**Results for point defects in crystals that contain tellurium, maximum shift of a host atom and defect formation energy**

Below are the maximum shift of a host atom and defect formation energy for 12 point defects in crystals that contain tellurium, calculated with PET-OMAD-S as implemented in UPET 0.3.1.

| crystal | crystal structure | defect | max. shift of a host atom (Å) | defect formation energy (eV) |
|---|---|---|---|---|
| Y8SbAs3Te4 | R-3m | H interstitial, cell of 33 atoms | 0.1 | -0.03 |
| Sb4Te5Se | – | Sb vacancy (next to 1 Se and 5 Te), sheet, cell of 19 atoms | 1.7 | 1.31 |
| Bi2Sb2Te5S | P1 | Te vacancy (site 1 of 5), cell of 29 atoms | 0.2 | 1.17 |
| PtTe | R-3m | Te interstitial, +1% biaxial strain in the (0001) plane, cell of 29 atoms | 2.2 | 0.94 |
| Re3MoTe4S4 | R3m | Mo-on-Te antisite (next to 3 Re), cell of 48 atoms | 0.1 | 3.28 |
| SnPb4Te3Se2 | R3m | Pb vacancy (site 2 of 4), cell of 29 atoms | 0.1 | 1.23 |
| TiBeTeC | R3m | Te vacancy, cell of 27 atoms | 0.2 | 1.05 |
| Pt2TeSe3 | – | Te vacancy, sheet, cell of 23 atoms | 0.3 | 1.91 |
| MgZnCdTe3 | P3m1 | Cd interstitial, cell of 25 atoms | 0.2 | 1.79 |
| Ge6TeSe5 | Cm | Ge vacancy (site 3 of 4), cell of 35 atoms | 0.3 | 0.29 |
| ZnCu2GeTe4 | I-42m | Cu-on-Ge antisite, −0.5% biaxial strain in the (001) plane, cell of 32 atoms | 0.1 | 0.62 |
| Cd2HgTe3 | I-4m2 | Cd interstitial, cell of 31 atoms | 2.7 | 0.76 |

Comparing the defect formation energy with the maximum shift of a host atom row by row, no consistent pattern shows up. These are neutral defects, and the energies assume that atoms are exchanged with the pure elements.